# Results for crystals of three elements: maximum zone-centre phonon frequency without LO shift and product of resistivity and mean free path

The table lists the maximum zone-centre phonon frequency without LO shift and product of resistivity and mean free path of 13 crystals of three elements, calculated with PBEsol in the unnamed plane-wave code.

| crystal | max. phonon at Γ, no LO shift (cm⁻¹) | resistivity × mean free path (×10⁻¹⁶ Ω m²) |
|---|---|---|
| HfNbC2 (P-6m2) | 675.79 | 10.05 |
| Ti2NbRu3 (P4/mmm) | 325.07 | 13.79 |
| AlNiPt (I4mm) | 334.60 | 9.68 |
| LiZnGe (P6_3mc) | 321.75 | 11.03 |
| NbMoSi4 (C2/m) | 395.38 | 17.89 |
| VW2N3 (P-6m2) | 573.28 | 7.40 |
| Li2TiAl (Heusler) | 473.07 | 14.44 |
| Pd4SiGe (P4/mmm) | 368.41 | 11.08 |
| TaAl2Ru3 (P4/mmm) | 377.40 | 13.63 |
| In2AsP (R-3m) | 209.98 | 9.75 |
| AlGa2Co2 (P-3m1) | 380.15 | 8.32 |
| InAgAu (half-Heusler) | 141.41 | 9.16 |
| Cu2AgIr (I-4m2) | 223.20 | 16.26 |

The highest maximum zone-centre phonon frequency without LO shift belongs to HfNbC2 (675.79 cm⁻¹), the lowest to InAgAu (141.41 cm⁻¹). Across these crystals, the product of resistivity and mean free path does not follow the maximum zone-centre phonon frequency without LO shift in any evident way.